This report covers 14 crystals that contain silicon. Their densities of states near the Fermi level were obtained from PBEsol calculations carried out with GPAW. Before these calculations, the structures had already been relaxed with PBE. We list the mean atomic mass as well, but it is fixed by the formula and not computed in these runs.

```
crystal     structure  DOS within 0.2 eV of the Fermi level (states/eV per atom)  mean atomic mass (u)
TiTa2Si6         C222                                                      0.243                  64.3
Pd2SiGe        Pmn2_1                                                      0.268                  78.4
TiTaSi2Ge2         C2                                                      0.298                  71.7
TaSi2Ge2C        P3m1                                                      0.348                  65.7
ZrTiSi4          F222                                                      0.358                  41.9
TaSi2          P6_222                                                      0.368                  79.0
LaAlAu3Si        P2/m                                                      0.369                 130.8
HfIrSi2        Pmn2_1                                                      0.404                 106.7
TiPdSi2        Pmn2_1                                                      0.435                  52.6
HfTi2MoSi4       Pmm2                                                      0.516                  60.3
HfTiSiGe         Pmm2                                                      0.527                  81.8
LaPt2SiGe      P4/nmm                                                      0.553                 126.0
TiWSi4           Amm2                                                      0.560                  57.3
CeNiSi2          Cmcm                                                      1.087                  63.7
```

CeNiSi2 has the highest density of states near the Fermi level in the table, at 1.087 states/eV per atom, and TiTa2Si6 has the lowest density of states near the Fermi level, at 0.243 states/eV per atom. The mean atomic mass does not follow the density of states near the Fermi level in any clear way across these crystals. The mean density of states near the Fermi level is 0.314 states/eV per atom among the 4 crystals that contain tantalum and 0.508 states/eV per atom among the rest. LaPt2SiGe and TiWSi4 have almost the same density of states near the Fermi level, 0.553 states/eV per atom and 0.560 states/eV per atom, but their mean atomic mass differs clearly, 126.0 u against 57.3 u.